The values of minimum direct gap, effective electron mass and volume per atom in the table come from rev-vdW-DF2 calculations in VASP on 7 crystals of space group P3m1 that contain nitrogen. We derive the mean atomic mass from the formula, not from the calculations.

| crystal | minimum direct gap (eV) | electron mass (mₑ) | volume per atom (Å³) | mean atomic mass (u) |
|---|---|---|---|---|
| AgBiNF | 1.3 | 0.7 | 18.7 | 87.46 |
| AlB5P2N4 | 1.0 | 0.8 | 11.6 | 16.58 |
| Ga2InBN4 | 0.9 | 0.2 | 10.5 | 40.14 |
| AuBiNF | 0.8 | 0.4 | 18.6 | 109.74 |
| CuBiNF | 0.8 | 0.7 | 17.0 | 76.38 |
| YGa4InN6 | 0.7 | 0.1 | 13.3 | 47.22 |
| InAlN2 | 0.6 | 0.1 | 12.3 | 42.45 |

AgBiNF shows the largest volume per atom in the table (18.7 Å³), while Ga2InBN4 shows the smallest (10.5 Å³). A larger volume per atom tends to go with a higher mean atomic mass in this set. An exception is AgBiNF, whose volume per atom of 18.7 Å³ is larger than that of AuBiNF (18.6 Å³), while its mean atomic mass, 87.46 u, is lower than that of AuBiNF, 109.74 u. Going down the group in CuBiNF 17.0 Å³, AgBiNF 18.7 Å³, AuBiNF 18.6 Å³, the volume per atom does not move in one direction only.